This table gathers lattice parameter a and lattice parameter b for 16 crystals of space group C222 that contain oxygen. All of them came from CHGNet 0.3.0 calculations run in the chgnet package.

| crystal | a (Å) | b (Å) |
|---|---|---|
| TiSi2O6 | 5.1718 | 9.49 |
| Si2GeO6 | 5.1855 | 9.13 |
| ZrSi2O6 | 5.2011 | 9.99 |
| Si2SnO6 | 5.2137 | 9.77 |
| ZrHfSi2O8 | 5.3008 | 9.91 |
| TiV3O8 | 5.3558 | 9.67 |
| Ti3VO8 | 5.3734 | 9.71 |
| HfTiV2O8 | 5.4043 | 10.05 |
| HfTi3O8 | 5.4562 | 9.94 |
| Ti3NbO8 | 5.4703 | 9.79 |
| ZrHfGe2O8 | 5.4717 | 10.25 |
| ZrHfTi2O8 | 5.5378 | 10.27 |
| ZrHfMo2O8 | 5.6445 | 10.64 |
| Y2TaNbO8 | 5.6890 | 11.31 |
| Ti2GeO6 | 5.7166 | 9.72 |
| Hf2GeO6 | 6.0595 | 10.06 |

Where the lattice parameter b was larger, the lattice parameter a was usually larger too. Not every pair followed this tendency. HfTiV2O8 had the larger lattice parameter b (10.05 Å against 9.72 Å for Ti2GeO6), yet its lattice parameter a was smaller: 5.4043 Å against 5.7166 Å. ZrSi2O6 and Ti3VO8 likewise went against the trend. With 9.99 Å, ZrSi2O6 had a larger lattice parameter b than Ti3VO8 with 9.71 Å, while the lattice parameter a of ZrSi2O6, 5.2011 Å, was smaller than that of Ti3VO8, 5.3734 Å. For the 5 crystals that contain silicon, the average lattice parameter b was 9.66 Å. The remaining crystals averaged 10.13 Å. The largest lattice parameter b belonged to Y2TaNbO8 (11.31 Å), the smallest to Si2GeO6 (9.13 Å).